The table lists the ionisation energy, electron affinity and minimum direct gap of 7 sheets that contain cadmium. All values were calculated with r2SCAN+rVV10 in VASP. The atomic positions and cells had already been relaxed with PBE+D3(BJ).

```
crystal           form  ionisation energy (eV)  electron affinity (eV)  minimum direct gap (eV)
CdGeI4        3 layers                     6.1                    3.87                      2.6
CdHgBr4       2 layers                     7.3                    4.90                      2.4
CdCl2     single layer                     8.4                    3.76                      4.6
CdF2      single layer                     9.3                    4.76                      4.5
MgCdCl4       2 layers                     8.3                    3.52                      4.8
CdI2          2 layers                     6.6                    3.87                      2.9
Sc2CdSe4  single layer                     5.7                    4.10                      1.7
```

The largest electron affinity in the table belongs to CdHgBr4, at 4.90 eV. The smallest belongs to MgCdCl4, at 3.52 eV. Compare the minimum direct gap with the electron affinity. Where the minimum direct gap is larger, the electron affinity tends to be smaller. An exception is CdF2. Its minimum direct gap of 4.5 eV is larger than the 2.6 eV of CdGeI4. Its electron affinity of 4.76 eV is larger than the 3.87 eV of CdGeI4.